We calculated the volume per atom and elastic constant C12 of 12 crystals of space group I4/mmm with MEAM, using LAMMPS, and collect the results in the table below.

\begin{tabular}{lrr}
\hline
crystal & volume per atom (Å³) & C12 (GPa) \\
\hline
CoNi3 & 11.0 & 156.89 \\
FeNi2 & 11.3 & 78.79 \\
Ni8W & 11.3 & 116.63 \\
Fe2Ni & 11.6 & 99.21 \\
Fe4Ni & 11.7 & 149.56 \\
Co4Pd & 11.8 & 141.75 \\
Ni2Pd & 12.4 & 108.00 \\
Ni3Pd2 & 12.6 & 108.17 \\
V3Ni2 & 12.6 & 118.70 \\
Ni5Pd3 & 12.7 & 105.14 \\
AlPd8 & 14.3 & 123.89 \\
V4Pd5 & 14.4 & 125.07 \\
\hline
\end{tabular}

We find no evident connection between the elastic constant C12 and the volume per atom for this set of crystals. The largest volume per atom in the table belongs to V4Pd5 (14.4 Å³) and the smallest volume per atom to CoNi3 (11.0 Å³). The mean volume per atom is 11.9 Å³ among the 9 crystals that contain nickel and 13.5 Å³ among the remaining ones.